Here we turn to 13 crystals of three elements. Their minimum direct gaps, as listed in the table, come from calculations with r2SCAN+rVV10 performed in VASP. Geometries were taken from an earlier relaxation with PBEsol. The column for mean atomic mass stands apart from the others, being derived from the formula rather than calculated.

```
crystal   structure  mean atomic mass (u)  minimum direct gap (eV)
Zn3HgTe4        R3m                 113.4                     0.85
Mg3HgTe4        R3m                  98.0                     1.07
SrSnS3         Pnma                  60.5                     1.31
Sc3In2N5       R-3m                  43.5                     1.63
TiWO5        Pmn2_1                  44.5                     1.72
Ag2GeO2        C2/c                  64.1                     1.73
CsInSe3      P2_1/c                  96.9                     1.80
Y3AlN4         P3m1                  43.7                     2.48
Hf3GeO8        Immm                  61.3                     2.82
ScAlO3       I4/mcm                  24.0                     3.19
NaHS         P2_1/m                  18.7                     3.94
ZrHfO4         Cmmm                  55.6                     4.18
Na3Li2F5     I4/mmm                  17.8                     7.35
```

- No crystal in the table exceeds Na3Li2F5 in minimum direct gap (7.35 eV), and none falls below Zn3HgTe4 (0.85 eV).
- The table shows a general tendency for the mean atomic mass to decrease with increasing minimum direct gap, even if individual crystals depart from it.
- A comparison of Hf3GeO8 with Sc3In2N5 runs the other way. With 2.82 eV against 1.63 eV, the minimum direct gap of Hf3GeO8 is larger, while its mean atomic mass, 61.3 u against 43.5 u, is higher.
- A further exception is provided by CsInSe3 and SrSnS3. Although CsInSe3 has the larger minimum direct gap (1.80 eV against 1.31 eV), its mean atomic mass is higher than that of SrSnS3 (96.9 u against 60.5 u).